The volume per atom and elastic constant C44 of 15 crystals of space group P3m1 were calculated with PET-OMat-S in UPET, and the results are collected in the following table.

| crystal | volume per atom (Å³) | C44 (GPa) |
|---|---|---|
| Zr2NbMo3N6 | 11.01 | 126.5 |
| Ta3Nb5N8 | 11.05 | 194.2 |
| GaAlN2 | 11.19 | 100.9 |
| MnCoRu2 | 12.27 | 130.1 |
| NiCu2Ir | 12.55 | 58.4 |
| Zr2Si3C5 | 12.85 | 11.8 |
| Ni4Cu5Sn3 | 13.66 | 27.3 |
| Si2Ge3C | 18.59 | 49.6 |
| AlGa2P3 | 20.87 | 43.5 |
| AlInP2 | 23.50 | 32.8 |
| SiGe4Sn | 25.20 | 32.8 |
| Al4In4Sb5As3 | 30.69 | 19.9 |
| Zn2HgTe3 | 31.91 | 16.4 |
| ZnCd5Te4Se2 | 33.00 | 12.9 |
| MgZn2Hg3Te6 | 34.07 | 12.6 |

Of all the crystals in the table, MgZn2Hg3Te6 has the largest volume per atom, 34.07 Å³, and Zr2NbMo3N6 the smallest, 11.01 Å³. The volume per atom and the elastic constant C44 tend to move in opposite directions: where the volume per atom is larger, the elastic constant C44 is usually lower. SiGe4Sn and Zr2Si3C5 go against this tendency. SiGe4Sn has the larger volume per atom (25.20 Å³ against 12.85 Å³), yet its elastic constant C44 is higher: 32.8 GPa against 11.8 GPa.